# Data set of point defects in crystals that contain iron with outward shift of the neighbours, maximum shift of a host atom and defect formation energy

This table lists 15 point defects in crystals that contain iron with their outward shift of the neighbours, maximum shift of a host atom and defect formation energy. All values were calculated with SevenNet-l3i5 in SevenNet.

```
crystal,crystal structure,defect,mean outward shift of neighbours (Å),max. shift of a host atom (Å),defect formation energy (eV)
Cr2FeS4,spinel,"Cr vacancy, cell of 27 atoms",0.12,0.13,2.160
NaFe4Sb12,Im-3,"Fe vacancy, cell of 33 atoms",0.06,0.18,0.801
FeTe2,Pnnm,"Fe vacancy, cell of 23 atoms",0.06,0.07,0.254
KFeSe2,C2/c,"K vacancy, cell of 31 atoms",0.06,0.20,2.187
Fe3Co2,I4/mmm,"Fe-on-Co antisite, cell of 25 atoms",0.04,0.05,0.062
FeNiSi4,R-3m,"Si vacancy (4-fold site), cell of 23 atoms",0.03,0.18,1.733
FePd3,Cu3Au type,"Fe vacancy, cell of 31 atoms",0.02,0.02,1.580
ThFe2Si2,I4/mmm,"Fe-on-Th antisite, cell of 25 atoms",-0.01,0.06,4.067
Li2Fe2AsP,Cmm2,"Fe-on-Li antisite (next to 1 As, 4 Fe and 4 P), +1% biaxial strain in the (110) plane, cell of 24 atoms",-0.02,0.15,0.948
Fe7Co,Im-3m,"Fe vacancy (next to 2 Co and 6 Fe), cell of 31 atoms",-0.02,0.05,1.494
TaFeSb,half-Heusler,"Fe vacancy, cell of 23 atoms",-0.03,0.07,1.917
FeNi,P4/mmm,"Fe vacancy, −4.5% biaxial strain in the (001) plane, cell of 31 atoms",-0.04,0.21,0.798
Fe,I4/mmm,"Fe vacancy, −1% biaxial strain in the (001) plane, cell of 31 atoms",-0.04,0.05,1.277
FePd,R-3m,"Fe-on-Pd antisite, cell of 32 atoms",-0.04,0.14,0.135
Fe2PdPt,I4/mmm,"Pt vacancy, cell of 31 atoms",-0.07,0.21,2.466
```

At the top end of the defect formation energy range stands the Fe-on-Th antisite in ThFe2Si2 with 4.067 eV. The bottom end is the Fe-on-Co antisite in Fe3Co2 with 0.062 eV. No clear connection between maximum shift of a host atom and defect formation energy can be seen in these data.

Defect energies refer to atoms exchanged with the pure elements, and every defect is neutral.